The mean nearest-neighbour distance, surface energy, band gap and electron affinity of films that contain selenium

The following table summarises calculated mean nearest-neighbour distance, surface energy, band gap and electron affinity for 12 films that contain selenium, obtained with PBE in the unnamed plane-wave code.

```
crystal            crystal structure    film  mean nearest-neighbour distance (Å)  surface energy (J/m²)  band gap (eV)  electron affinity (eV)
HgSe(110)                zinc blende   6.6 Å                                 2.65                   0.16           0.66                    4.68
BiSbSe3(100)                    Pnma  17.4 Å                                 2.72                   0.04           0.94                    4.38
PbSe(110)                  rock salt  13.2 Å                                 2.91                   0.29           0.96                    3.74
ZnCdSe2(11-20)                   R3m  16.8 Å                                 2.51                   0.24           1.16                    4.48
Cd2Hg2SeS3(11-20)               P3m1   8.5 Å                                 2.53                   0.19           1.24                    4.61
Cd2TeSe(11-20)                   R3m   9.1 Å                                 2.68                   0.20           1.31                    4.19
K2Au2GeSe4(010)                 Fddd  10.5 Å                                 2.62                   0.15           1.45                    3.64
Pb4TeSeS2(11-20)                 R3m   4.4 Å                                 2.80                   0.16           1.59                    3.24
AlAgSe2(110)                   I-42d  10.7 Å                                 2.44                   0.31           1.63                    4.14
Cd3Hg2SeS4(11-20)                R3m   4.2 Å                                 2.50                   0.19           1.64                    4.13
ZnBe3TeSe2S(010)                  Cm   3.8 Å                                 2.15                   0.59           1.78                    3.75
Mg3HgSeS3(11-20)                P3m1   4.1 Å                                 2.48                   0.22           2.60                    3.51
```

Sorting the crystals by band gap reveals a general tendency for the mean nearest-neighbour distance to be smaller where the band gap is larger. A counterexample is provided by Pb4TeSeS2(11-20), whose band gap of 1.59 eV is larger than the 1.16 eV of ZnCdSe2(11-20), while its mean nearest-neighbour distance of 2.80 Å is larger than that of ZnCdSe2(11-20), which is 2.51 Å. Separating the table into the 5 crystals that contain sulfur and the rest gives mean values of the band gap of 1.77 eV and 1.16 eV respectively.